### Effective hole mass, transverse speed of sound and minimum optical phonon frequency for a set of crystals of three elements

For 11 crystals of three elements, the effective hole mass, transverse speed of sound and minimum optical phonon frequency were calculated with vdW-DF-cx, using SIESTA, and are collected in the table below.

| crystal | structure | hole mass (mₑ) | transverse speed of sound (km/s) | min. optical phonon at Γ (cm⁻¹) |
|---|---|---|---|---|
| NaLi2P | Heusler | 0.4 | 3.983 | 197 |
| Sc2AlN3 | I-4m2 | 4.6 | 3.955 | 172 |
| HfNiSi | half-Heusler | 0.7 | 3.159 | 245 |
| HfNiGe | half-Heusler | 0.5 | 2.726 | 189 |
| ScPdP | half-Heusler | 0.2 | 2.705 | 228 |
| HfPtSi | half-Heusler | 0.5 | 2.425 | 186 |
| SrMgGe | half-Heusler | 1.8 | 2.256 | 165 |
| LiNbCl6 | R-3 | 1.3 | 2.252 | 92 |
| CaZnTe2 | R-3m | 0.4 | 1.983 | 69 |
| K5ICl4 | R-3m | 1.2 | 1.982 | 40 |
| MgHgS2 | R3m | 0.3 | 1.645 | 46 |

The highest transverse speed of sound belongs to NaLi2P, at 3.983 km/s. The lowest transverse speed of sound belongs to MgHgS2, at 1.645 km/s. As a tendency, a higher transverse speed of sound goes with a higher minimum optical phonon frequency. A few crystals may depart from it. An exception can be seen in Sc2AlN3 and ScPdP. With a transverse speed of sound of 3.955 km/s against 2.705 km/s, Sc2AlN3 has the higher transverse speed of sound, and still its minimum optical phonon frequency is lower: 172 cm⁻¹ against 228 cm⁻¹ for ScPdP.